## Crystals that contain germanium: volume per atom and density

For 17 crystals that contain germanium, the table gives the volume per atom and density as calculated with PBE+D3(BJ) in CP2K. We take the mean atomic mass from the formula, so it does not depend on the calculations.

| crystal | structure | volume per atom (Å³) | density (g/cm³) | mean atomic mass (u) |
|---|---|---|---|---|
| GeSn4C3 | Amm2 | 19.4 | 6.2 | 73 |
| Si3Ge5Sn4 | Cm | 26.1 | 4.9 | 77 |
| GeSn | R3m | 30.0 | 5.3 | 96 |
| Rb2GeF6 | Fm-3m | 18.0 | 3.7 | 40 |
| Ge2SeS3 | Cm | 26.0 | 3.4 | 53 |
| ZnGeN2 | P3m1 | 11.8 | 5.8 | 42 |
| Si2GeO6 | C2 | 12.9 | 3.2 | 25 |
| GeSnPbC | P-4m2 | 23.8 | 7.1 | 103 |
| GeSn4C3 | P-43m | 19.3 | 6.3 | 73 |
| Ge3Sn | R3m | 26.3 | 5.3 | 84 |
| GeO2 | P6_222 | 16.6 | 3.5 | 35 |
| SiGeSn2O8 | Pm | 10.6 | 6.1 | 39 |
| Ca12Si3GeO4 | Pmm2 | 20.7 | 2.8 | 35 |
| GeSn | Pmma | 29.4 | 5.4 | 96 |
| GeO2 | I4_1/amd | 10.7 | 5.4 | 35 |
| Cu2GeSe3 | Imm2 | 21.7 | 5.6 | 73 |
| CdAg2GeSe4 | I-4 | 26.3 | 5.6 | 90 |

GeSn (R3m) has the largest volume per atom in the table (30.0 Å³), and SiGeSn2O8 has the smallest volume per atom (10.6 Å³). A larger volume per atom largely goes together with a higher mean atomic mass, though not for every pair of crystals. Ca12Si3GeO4 departs from this trend: its volume per atom is larger than that of ZnGeN2 (20.7 Å³ against 11.8 Å³), yet its mean atomic mass is lower (35 u against 42 u). Ge3Sn also departs from the trend. It has the larger volume per atom (26.3 Å³ against 23.8 Å³ for GeSnPbC), yet its mean atomic mass is lower (84 u against 103 u).